Below are 14 crystals of space group Pmm2 that contain phosphorus. For each, the table gives formation energy, shear modulus and bulk modulus as calculated with PET-OMAD-S in UPET.

| crystal | formation energy (eV/atom) | shear modulus (GPa) | bulk modulus (GPa) |
|---|---|---|---|
| B4SbAs2P | 0.0097 | 101 | 133.1 |
| NbReP2 | -0.6919 | 95 | 212.7 |
| Nb2AsP | -0.9132 | 84 | 166.5 |
| Al2Ga2PN3 | -0.7479 | 74 | 149.8 |
| InBAsP | 0.1043 | 40 | 89.3 |
| Ga4SbAs2P | -0.2681 | 36 | 62.1 |
| AlGa3Sb2P2 | -0.2216 | 34 | 62.2 |
| Al3InAs3P | -0.3866 | 34 | 66.9 |
| Ga3InSbP3 | -0.2449 | 33 | 66.6 |
| Al2In2As3P | -0.3177 | 30 | 63.4 |
| GaIn3Sb2AsP | -0.1219 | 23 | 49.9 |
| AlIn3Sb3P | -0.0923 | 23 | 47.4 |
| GaIn3Sb3P | -0.0910 | 22 | 46.7 |
| Mg3SbP | -0.4426 | 22 | 43.5 |

The highest bulk modulus is that of NbReP2, at 212.7 GPa. The lowest bulk modulus is that of Mg3SbP, at 43.5 GPa. The bulk modulus follows the shear modulus in most cases. A higher shear modulus tends to mean a higher bulk modulus. An example that breaks the trend is Ga4SbAs2P, whose shear modulus of 36 GPa is higher than the 33 GPa of Ga3InSbP3, but whose bulk modulus of 62.1 GPa is lower than the 66.6 GPa of Ga3InSbP3. Split the table by whether the crystals contain antimony. The 8 that do have a mean bulk modulus of 63.9 GPa. The others average 124.8 GPa.